### Table of effective electron mass and band gap for crystals that contain caesium

All 9 crystals that contain caesium in the table were run through SIESTA with LDA to obtain their effective electron mass and band gap. Structures were relaxed beforehand with PBEsol.

| crystal | structure | electron mass (mₑ) | band gap (eV) |
|---|---|---|---|
| CsNbWO6 | Imma | 0.73 | 2.7 |
| CsKSnCl6 | P4/nmm | 0.47 | 2.2 |
| Cs2Ba2BrCl5 | Cmmm | 0.40 | 4.3 |
| Cs3TaNb2O9 | Cmmm | 0.38 | 1.4 |
| Cs6Cl4O | R-3c | 0.36 | 2.1 |
| Cs2Ca2BrCl5 | Cmmm | 0.36 | 4.9 |
| CsNa3O2 | C2/m | 0.32 | 1.3 |
| Cs6Br4O | R-3c | 0.32 | 1.9 |
| Cs2Ge2BrCl5 | Cmmm | 0.10 | 0.5 |

Looking down the effective electron mass column, the values run from 0.10 mₑ for Cs2Ge2BrCl5 to 0.73 mₑ for CsNbWO6. Sorting by effective electron mass roughly sorts by band gap as well, with a larger effective electron mass usually meaning a larger band gap. Compared with Cs2Ca2BrCl5, CsKSnCl6 has a larger effective electron mass, 0.47 mₑ against 0.36 mₑ, and nevertheless a smaller band gap, 2.2 eV against 4.9 eV. The 4 crystals that contain bromine have a mean effective electron mass of 0.29 mₑ, against 0.45 mₑ for the rest.

Compared with measured band gaps, those from LDA are usually smaller.